The band gaps of crystals of space group Fm-3m

For 17 crystals of space group Fm-3m, we calculated the band gaps with MS2, using GPAW. The results are collected in the table that follows. The crystal structures used here had been relaxed beforehand with a different method, r2SCAN. Unlike the other columns, the mean atomic mass requires no calculation of the crystal. The formula alone fixes it.

| crystal | band gap (eV) | mean atomic mass (u) |
|---|---|---|
| Cs2SnBr6 | 1.93 | 96.0 |
| YAg3Br6 | 0.46 | 89.2 |
| Cs2SnPbCl6 | 1.46 | 80.4 |
| ZrNbPb2O6 | 0.00 | 69.5 |
| BaSrHf2O6 | 3.93 | 67.8 |
| BiF3 | 4.33 | 66.5 |
| Cs2SnCl6 | 3.24 | 66.4 |
| Rb2WCl6 | 0.00 | 63.1 |
| BaGe2PbO6 | 0.00 | 58.6 |
| Li3Bi | 0.36 | 57.4 |
| K2WCl6 | 0.00 | 52.7 |
| Sr2ZrSnO6 | 4.64 | 48.1 |
| SbF3 | 3.70 | 44.7 |
| InF3 | 0.93 | 43.0 |
| YF3 | 6.30 | 36.5 |
| Li3Sb | 0.92 | 35.6 |
| V2CdO6 | 0.25 | 34.5 |

Of the crystals in the table, 4 contain fluorine. Their mean band gap is 3.81 eV, against 1.32 eV for the others. Among these crystals, no consistent link between the mean atomic mass and the band gap stands out.